Computed ionisation energy, band gap, surface energy and electron affinity of selected films with (11-20) faces

I calculated the ionisation energy, band gap, surface energy and electron affinity for 15 films with (11-20) faces with r2SCAN, using VASP, and list the results below.

```
crystal           crystal structure    film  ionisation energy (eV)  band gap (eV)  surface energy (J/m²)  electron affinity (eV)
Cs2O(11-20)                    R-3m  18.6 Å                   2.115          1.127                   0.23                    0.99
NaBeAs(11-20)              P6_3/mmc   7.6 Å                   4.759          2.069                   0.91                    2.69
Al2GaN3(11-20)                P-3m1   5.8 Å                   4.814          0.564                   2.81                    4.25
Al2InAs3(11-20)                P3m1   6.2 Å                   5.506          0.754                   0.76                    4.75
Al3As2P(11-20)                 P3m1   6.0 Å                   5.635          0.636                   0.96                    5.00
Hg2SeS(11-20)                  P3m1   8.5 Å                   5.682          1.081                   0.15                    4.60
ScInO3(11-20)                   R3m   3.4 Å                   5.929          2.603                   1.15                    3.33
Cd4HgS5(11-20)                  R3m   6.2 Å                   6.003          1.876                   0.45                    4.13
Al3GaP2N2(11-20)               P3m1   3.5 Å                   6.042          3.041                   0.48                    3.00
Cd5SeS4(11-20)                  R3m   4.2 Å                   6.157          2.455                   0.37                    3.70
AlP(11-20)                 wurtzite   3.9 Å                   6.211          2.578                   0.80                    3.63
AlInO3(11-20)                   R3m   8.1 Å                   6.695          2.095                   1.47                    4.60
SrGeTeO6(11-20)                P312   7.6 Å                   6.995          2.128                   1.32                    4.87
LiSbO3(11-20)                   R-3   5.2 Å                   7.269          2.510                   1.13                    4.76
Al3GaO6(11-20)                  R-3   9.8 Å                   8.083          4.104                   1.74                    3.98
```

Al3GaO6(11-20) has the largest band gap in the table, at 4.104 eV, and Al2GaN3(11-20) the smallest, at 0.564 eV. As a rule, a larger band gap goes with a higher ionisation energy in this table, with some exceptions.

The tendency does not hold for ScInO3(11-20) and AlInO3(11-20). Although ScInO3(11-20) has the larger band gap, 2.603 eV compared with 2.095 eV, its ionisation energy of 5.929 eV is lower than the 6.695 eV of AlInO3(11-20). Another case I noted: the band gap of Al3GaP2N2(11-20) is larger than that of SrGeTeO6(11-20) (3.041 eV and 2.128 eV), while its ionisation energy, at 6.042 eV, is lower than the 6.995 eV I obtained for SrGeTeO6(11-20). Taking only the 3 crystals that contain arsenic, the mean band gap is 1.153 eV, compared with 2.180 eV for all other entries.